**Table of formation energy and lattice parameter c for crystals with the wurtzite structure**

We calculated the formation energy and lattice parameter c of 10 crystals with the wurtzite structure. The method was vdW-DF-C09. The program was SIESTA. The results are collected in the table below.

```
crystal  formation energy (eV/atom)  c (Å)
AlN                         -1.7220   5.01
BN                          -1.6577   4.22
ZnO                         -1.6506   5.21
CuO                         -0.5340   5.39
CdSe                        -0.5272   7.00
GeS                         -0.3292   5.50
SiC                         -0.2523   5.09
GaSb                        -0.0991   7.17
InSb                        -0.0300   7.62
BiSe                        -0.0046   9.84
```

The formation energy is highest for BiSe. Its value is -0.0046 eV/atom. The formation energy is lowest for AlN. Its value is -1.7220 eV/atom. There is a tendency in the table. Crystals with a larger lattice parameter c generally show a higher formation energy. It holds for most crystals, but not necessarily for all. Not every crystal follows this trend. Compare CuO with SiC. CuO has the larger lattice parameter c of the two, 5.39 Å against 5.09 Å. Yet its formation energy is lower, -0.5340 eV/atom against -0.2523 eV/atom. Compare AlN and SiC. Their lattice parameter c is almost the same, 5.01 Å and 5.09 Å. Their formation energy is clearly different, -1.7220 eV/atom and -0.2523 eV/atom.